Table: density, lattice parameter c and lattice parameter b of crystals of space group Immm that contain fluorine

The table lists density, lattice parameter c and lattice parameter b for 7 crystals of space group Immm that contain fluorine, calculated with PET-OMat-S in UPET.

| crystal | density (g/cm³) | c (Å) | b (Å) |
|---|---|---|---|
| MgZnCd2F8 | 4.64 | 7.112 | 7.0619 |
| ZnCd2NiF8 | 4.98 | 7.112 | 7.0531 |
| KNaCr2F8 | 2.88 | 7.815 | 7.3957 |
| NaCr2AgF8 | 3.70 | 7.660 | 7.2336 |
| CaZnCd2F8 | 4.39 | 7.292 | 7.2377 |
| NaLiCr2F8 | 3.14 | 7.308 | 6.6667 |
| AlFeF5 | 3.42 | 7.575 | 6.3153 |

The lattice parameter c tends to fall as the density rises, with some exceptions. NaCr2AgF8 and NaLiCr2F8 run against this: NaCr2AgF8 has the higher density (3.70 g/cm³ against 3.14 g/cm³), yet its lattice parameter c is larger, 7.660 Å against 7.308 Å. The mean lattice parameter c is 7.172 Å among the 3 crystals that contain cadmium and 7.590 Å among the rest.